Here we give the defect formation energy, outward shift of the neighbours and maximum shift of a host atom for 9 point defects in crystals that contain germanium. These are calculated values, obtained with LDA in SIESTA 5.4.2.

```
crystal     crystal structure                                                                         defect  defect formation energy (eV)  mean outward shift of neighbours (Å)  max. shift of a host atom (Å)
Zn3GeO4                   R3m                                     Zn vacancy (3-fold site), cell of 31 atoms                         1.691                                 0.017                            1.8
Zn4SiGeO8                 I-4                                     O vacancy (next to 1 Si), cell of 27 atoms                         5.492                                -0.144                            0.4
GaTlGe2Te2                R3m                                            Ge-on-Tl antisite, cell of 24 atoms                         0.103                                -0.128                            0.2
Ge2SnS3                  P3m1                                     Ge vacancy (site 2 of 2), cell of 23 atoms                         0.713                                 0.088                            0.2
SiGe5N8                  R-3m                                     N vacancy (next to 4 Ge), cell of 27 atoms                         3.392                                -0.030                            0.2
Ge2SeS                      –                                      S-on-Se antisite, sheet, cell of 36 atoms                        -0.384                                -0.041                            0.1
SiGeO4                   Cmmm  Si-on-Ge antisite, −2.25% biaxial strain in the (001) plane, cell of 24 atoms                        -3.680                                -0.071                            0.1
Ge2Sb2Te5               P-3m1                             Sb-on-Te antisite (next to 6 Ge), cell of 36 atoms                         0.599                                -0.083                            0.1
Mg2Ge            antifluorite                                            Ge-on-Mg antisite, cell of 24 atoms                         0.754                                 0.011                            0.0
```

Knowing the outward shift of the neighbours of a crystal in this set tells us little about its defect formation energy. The defect energies are given for neutral defects, with atoms exchanged with the pure elements.